Computed band gap, formation energy and effective hole mass for crystals that contain caesium

The band gap, formation energy and effective hole mass below are computed values. We got them with LDA in GPAW, for 13 crystals that contain caesium. Don't count the mean atomic mass as a result. It comes from the formula alone. Calculations like these do not show if all these crystals can be made. Some of them exist only on paper.

| crystal | structure | band gap (eV) | mean atomic mass (u) | formation energy (eV/atom) | hole mass (mₑ) |
|---|---|---|---|---|---|
| Cs2Cd2Sb2SeS5 | Cm | 1.1 | 81 | -0.728 | 0.6 |
| CsKO | half-Heusler | 1.8 | 63 | -1.214 | 2.1 |
| CsLuS2 | R-3m | 1.6 | 93 | -1.968 | 0.5 |
| Cs2Zn2Sb2SeS5 | Cm | 0.8 | 73 | -0.812 | 0.9 |
| Cs4WSO6 | P3 | 2.2 | 70 | -2.001 | 1.3 |
| CsTlCl3 | Fm-3m | 0.4 | 89 | -1.494 | 0.5 |
| Cs4GeSnPb2I12 | Pm | 1.8 | 133 | -1.290 | 1.1 |
| Cs4WTeO6 | P3 | 2.1 | 78 | -1.888 | 1.3 |
| CsNaMgSe2 | P-4m2 | 1.3 | 68 | -0.827 | 1.2 |
| Cs4WSeO6 | P3 | 2.2 | 74 | -1.856 | 1.3 |
| Cs2Pb2Br3Cl3 | Cm | 1.4 | 103 | -1.587 | 0.2 |
| Cs2ICl | R-3m | 3.8 | 107 | -1.985 | 1.5 |
| Cs2Zn3SeN2 | P6/mmm | 0.6 | 71 | -0.273 | 0.8 |

Which crystal has the largest band gap? That's Cs2ICl, at 3.8 eV. The smallest belongs to CsTlCl3, at 0.4 eV. Put the formation energy next to the band gap. Mostly, when one goes up, the other goes down. But look at Cs2Cd2Sb2SeS5 and CsTlCl3. Cs2Cd2Sb2SeS5 has the higher formation energy, -0.728 eV/atom against -1.494 eV/atom. Yet its band gap is larger: 1.1 eV against 0.4 eV. The formation energy of CsLuS2 is -1.968 eV/atom. For Cs2ICl it's -1.985 eV/atom. Almost the same. But the band gap is 1.6 eV for one and 3.8 eV for the other.